# Results for films with (001) faces that contain oxygen: band gap, mean nearest-neighbour distance and electron affinity

I computed the band gap, mean nearest-neighbour distance and electron affinity of 15 films with (001) faces that contain oxygen at the PBEsol level with VASP 6.6.1, and the table below summarizes the values.

| crystal | crystal structure | film | band gap (eV) | mean nearest-neighbour distance (Å) | electron affinity (eV) |
|---|---|---|---|---|---|
| HfMoN2O2(001) | C2/m | 13.0 Å | 1.31 | 1.88 | 5.7 |
| BaO2(001) | I4/mmm | 6.9 Å | 2.26 | 1.87 | 2.1 |
| HfTiO4(001) | – | 7 Å, O at the surface | 3.04 | 1.91 | 4.2 |
| ZnSb2O6(001) | P4_2/mnm | 14.0 Å | 0.67 | 1.97 | 6.4 |
| AgReO4(001) | I4_1/a | 11.3 Å | 1.76 | 1.87 | 5.3 |
| TaNO(001) | C2/m | 19.2 Å | 1.65 | 1.94 | 4.4 |
| BaGeO3(001) | P2_12_12_1 | 12.8 Å | 3.49 | 1.92 | 1.8 |
| ZnSnO3(001) | C2/m | 17.7 Å | 1.31 | 1.95 | 6.4 |
| Bi2O3(001) | P-42_1c | 11.1 Å | 1.75 | 2.13 | 4.8 |
| LaLuO3(001) | Pnma | 5.8 Å | 3.07 | 2.17 | 2.3 |
| CaTiO3(001) | Pnma | 5.3 Å | 3.05 | 1.93 | 3.0 |
| SiGeO4(001) | C2 | 12.7 Å | 3.04 | 1.64 | 5.1 |
| HfO2(001) | Pbca | 10.1 Å | 3.29 | 2.03 | 3.9 |
| GeSnO4(001) | P-42_1m | 6.1 Å | 1.34 | 1.82 | 6.5 |
| TiO2(001) | Pnma | 18.1 Å | 2.66 | 1.83 | 4.0 |

The band gap ranges from 0.67 eV for ZnSb2O6(001) to 3.49 eV for BaGeO3(001). In general, the electron affinity is smaller where the band gap is larger, though not in every case. The tendency does not hold for HfO2(001) and BaO2(001). The band gap of HfO2(001) is larger (3.29 eV, against 2.26 eV for BaO2(001)). Its electron affinity is larger (3.9 eV, against 2.1 eV). A similar band gap does not imply a similar electron affinity, as CaTiO3(001) and SiGeO4(001) show: their band gaps are 3.05 eV and 3.04 eV, their electron affinities 3.0 eV and 5.1 eV.